# Comparison of crystals with the zinc-blende structure by band gap and lattice parameter a

The table lists the band gap and lattice parameter a of 16 crystals with the zinc-blende structure, calculated with vdW-DF-C09 in SIESTA 5.4.2.

| crystal | band gap (eV) | a (Å) |
|---|---|---|
| SiC | 1.32 | 4.39 |
| MoC | 0.00 | 4.67 |
| TiC | 0.36 | 4.70 |
| TaC | 0.00 | 4.80 |
| InN | 0.00 | 5.03 |
| SnC | 0.78 | 5.09 |
| BeSe | 3.09 | 5.17 |
| SiGe | 0.62 | 5.59 |
| MgSe | 2.66 | 5.99 |
| SiSn | 0.45 | 6.05 |
| GeS | 0.00 | 6.06 |
| InAs | 0.00 | 6.12 |
| GaSe | 0.00 | 6.16 |
| GaSb | 0.00 | 6.17 |
| AlSb | 1.27 | 6.20 |
| CdTe | 0.70 | 6.51 |

Splitting the table into the 3 crystals that contain selenium and the rest gives a mean band gap of 1.92 eV for the first group and 0.42 eV for the second. Ranked by band gap, the crystals show no orderly sequence in lattice parameter a.